Covered here: 10 crystals that contain lanthanum, each with its elastic constant C13 and maximum zone-centre phonon frequency without LO shift as calculated by PET-OMAD-S in UPET.

<table>
<tr><th>crystal</th><th>structure</th><th>C13 (GPa)</th><th>max. phonon at Γ, no LO shift (cm⁻¹)</th></tr>
<tr><td>LaAgPb5</td><td>P4/mmm</td><td>41.8</td><td>107.7</td></tr>
<tr><td>CaLaSn6</td><td>P4/mmm</td><td>46.3</td><td>168.9</td></tr>
<tr><td>La6MgZn</td><td>P4/mmm</td><td>25.4</td><td>180.1</td></tr>
<tr><td>RbLaCl4</td><td>R-3m</td><td>27.0</td><td>215.3</td></tr>
<tr><td>La2CdPtGe2</td><td>P-6m2</td><td>51.2</td><td>221.2</td></tr>
<tr><td>La2S3</td><td>P-3m1</td><td>42.7</td><td>234.2</td></tr>
<tr><td>LaMg3Si2</td><td>P6/mmm</td><td>36.0</td><td>361.4</td></tr>
<tr><td>LaSc2N3</td><td>P-3m1</td><td>108.7</td><td>590.7</td></tr>
<tr><td>LaCuO2</td><td>R-3m</td><td>83.9</td><td>626.0</td></tr>
<tr><td>LaNi2B2C</td><td>I4/mmm</td><td>110.4</td><td>1230.8</td></tr>
</table>

Sorting by elastic constant C13 shows a tendency: the higher the elastic constant C13, the higher the maximum zone-centre phonon frequency without LO shift, with some departures. For CaLaSn6 (elastic constant C13 46.3 GPa, maximum zone-centre phonon frequency without LO shift 168.9 cm⁻¹) and LaMg3Si2 (elastic constant C13 36.0 GPa, maximum zone-centre phonon frequency without LO shift 361.4 cm⁻¹), the tendency fails: the higher elastic constant C13 belongs to CaLaSn6, yet its maximum zone-centre phonon frequency without LO shift is lower. Among all entries, LaNi2B2C shows the highest maximum zone-centre phonon frequency without LO shift (1230.8 cm⁻¹) and LaAgPb5 the lowest (107.7 cm⁻¹).